Values of longitudinal speed of sound, shear modulus and formation energy for crystals of space group Cm

The longitudinal speed of sound, shear modulus and formation energy shown here for 8 crystals of space group Cm come from PBEsol calculations run in the unnamed plane-wave code.

```
crystal        longitudinal speed of sound (km/s)  shear modulus (GPa)  formation energy (eV/atom)
Al2Ga3InAs4N2                                5.48                48.03                       −0.36
MgZn4S2O3                                    5.77                35.50                       −1.35
Sc2TiSiO7                                    8.07                58.05                       −3.29
NiPt3W                                       4.84               118.61                       −0.28
AlGaIn2P4                                    5.58                39.49                       −0.33
Ga3InTe2S4                                   3.24                16.44                       −0.54
Mg2Zn3CdO6                                   5.90                36.39                       −1.77
Ga3In3Sb5As                                  3.82                25.07                       −0.11
```

- Crystals with a higher longitudinal speed of sound tend to have a lower formation energy.
- Not every pair fits. The longitudinal speed of sound of NiPt3W is higher than that of Ga3InTe2S4 (4.84 km/s against 3.24 km/s), and still the formation energy of NiPt3W is higher (−0.28 eV/atom against −0.54 eV/atom).
- Among these, Ga3In3Sb5As has the highest formation energy (−0.11 eV/atom) and Sc2TiSiO7 has the lowest formation energy (−3.29 eV/atom).
- On average, the formation energy is −2.14 eV/atom for the 3 crystals that contain oxygen and −0.32 eV/atom for the rest.

Not all of these crystals are necessarily possible to make. Calculations of this kind can't tell, and some of them exist only on paper.